Using PBE as implemented in VASP 6.6.1, the volume per atom and maximum atomic spin moment were calculated for 7 crystals that contain arsenic. The results are shown below. The mean atomic mass in the table is simply derived from the formula of each crystal.

```json
[
  {"crystal": "MgMn6Ga3As3 (P-6m2)", "volume per atom (Å³)": 14.50, "mean atomic mass (u)": 60.6, "max. spin moment of an atom (μB)": 2.23},
  {"crystal": "CrNiAs6P2 (P-31c)", "volume per atom (Å³)": 16.82, "mean atomic mass (u)": 62.2, "max. spin moment of an atom (μB)": 0.00},
  {"crystal": "BaMnBiAs (I4/mmm)", "volume per atom (Å³)": 29.14, "mean atomic mass (u)": 119.0, "max. spin moment of an atom (μB)": 3.74},
  {"crystal": "Cr12AsP6 (P-6)", "volume per atom (Å³)": 12.22, "mean atomic mass (u)": 46.6, "max. spin moment of an atom (μB)": 2.21},
  {"crystal": "Ni2Cu9As3 (Amm2)", "volume per atom (Å³)": 12.74, "mean atomic mass (u)": 65.3, "max. spin moment of an atom (μB)": 0.00},
  {"crystal": "Mn2Cd2AsP (P4mm)", "volume per atom (Å³)": 17.78, "mean atomic mass (u)": 73.4, "max. spin moment of an atom (μB)": 3.02},
  {"crystal": "Fe2PdAs (I-4)", "volume per atom (Å³)": 13.83, "mean atomic mass (u)": 73.3, "max. spin moment of an atom (μB)": 2.62}
]
```

Splitting the table helps: the 3 crystals that contain manganese average 3.00 μB in maximum atomic spin moment, while the others average 1.21 μB. As a rule, the maximum atomic spin moment and the mean atomic mass rise together here, although the rule need not hold for every pair. Check MgMn6Ga3As3 and Ni2Cu9As3 for yourself. MgMn6Ga3As3 has the larger maximum atomic spin moment (2.23 μB, against 0.00 μB for Ni2Cu9As3), yet its mean atomic mass (60.6 u) is lower than that of Ni2Cu9As3 (65.3 u).